In the following table, 9 point defects in crystals that contain silicon are compared by their gap between filled and empty levels and maximum atomic spin moment, each value calculated with HSE06+D3(BJ) in VASP. Before these calculations, all structures were relaxed with PBE.

```
crystal      crystal structure                                                               defect  gap between filled and empty levels (eV)  max. spin moment of an atom (μB)
SiC                      I-4m2  Si vacancy, +1% biaxial strain in the (001) plane, cell of 31 atoms                                      0.00                             0.237
SiO2                        C2                                                               25% Al                                      0.19                             0.352
Si3GeSn4O16               Imm2                           Sn vacancy (site 3 of 4), cell of 23 atoms                                      0.31                             0.664
Si3N4                    I-43d                                         Si vacancy, cell of 27 atoms                                      1.45                             0.524
MgSiN2                  Pna2_1                                                                25% B                                      0.00                             0.313
Si2GeN4                 P2_1/m                           Si vacancy (site 1 of 2), cell of 27 atoms                                      0.00                             0.785
SiGeSn2O8                 Cmmm                                         Sn vacancy, cell of 23 atoms                                      0.33                             0.606
Si5GeN8                    I-4                                           Sb-doped, cell of 28 atoms                                      0.73                             0.174
Si4GeSnN8                   Pm                           Si vacancy (site 1 of 4), cell of 27 atoms                                      0.93                             0.630
```

The maximum atomic spin moment spans from 0.174 μB for Sb-doped Si5GeN8 up to 0.785 μB for the Si vacancy in Si2GeN4. No clear relation between maximum atomic spin moment and gap between filled and empty levels appears in this table. The 3 crystals that contain tin have a mean maximum atomic spin moment of 0.633 μB, the others one of 0.398 μB.